### Crystals that contain lithium: density and volume per atom

The density and volume per atom of 15 crystals that contain lithium are shown below. They were computed with VASP at the PBE level. The mean atomic mass was not computed in the calculations. It is derived from the formula.

```
crystal                    mean atomic mass (u)  density (g/cm³)  volume per atom (Å³)
Li3H2 (I4/mmm)                             4.57             0.77                   9.9
Li3O (Fdd2)                                9.20             1.23                  12.4
Na3LiB5 (P-62m)                           14.44             1.85                  13.0
K2Li2C (P6/mmm)                           20.82             1.04                  33.2
LiCl (P-3m1)                              21.20             2.02                  17.4
LiCrF3 (cubic perovskite)                 23.19             2.82                  13.7
Li3BrO (Pm-3m)                            23.34             3.07                  12.6
NaLiS2 (R-3m)                             23.51             2.22                  17.6
LiSi4 (Cmmm)                              23.86             2.13                  18.6
Li3ZrO (Cmmm)                             25.61             2.97                  14.3
LiTmH4 (Immm)                             29.98             5.88                   8.5
Li3Os (P6_3/mmc)                          52.76             6.60                  13.3
LiIrP4 (I4_1/amd)                         53.84             5.66                  15.8
Li2LuSe2Cl (P4/mmm)                       63.71             3.77                  28.1
Li3Pt3Sb2 (R-3m)                         106.20             4.59                  38.4
```

Most crystals with a higher mean atomic mass also show a higher density. Li2LuSe2Cl and LiTmH4 are an exception. Li2LuSe2Cl has the higher mean atomic mass (63.71 u against 29.98 u). Yet its density is lower, at 3.77 g/cm³ against 5.88 g/cm³. In Li2LuSe2Cl, the atoms are heavier than in LiTmH4. Even so, Li2LuSe2Cl is less dense. Each of its atoms takes up 28.1 Å³, while each atom of LiTmH4 takes up 8.5 Å³. As density is mass per volume, the larger volume accounts for the difference. Of the crystals in the table, Li3Os has the highest density, at 6.60 g/cm³. Li3H2 has the lowest, at 0.77 g/cm³.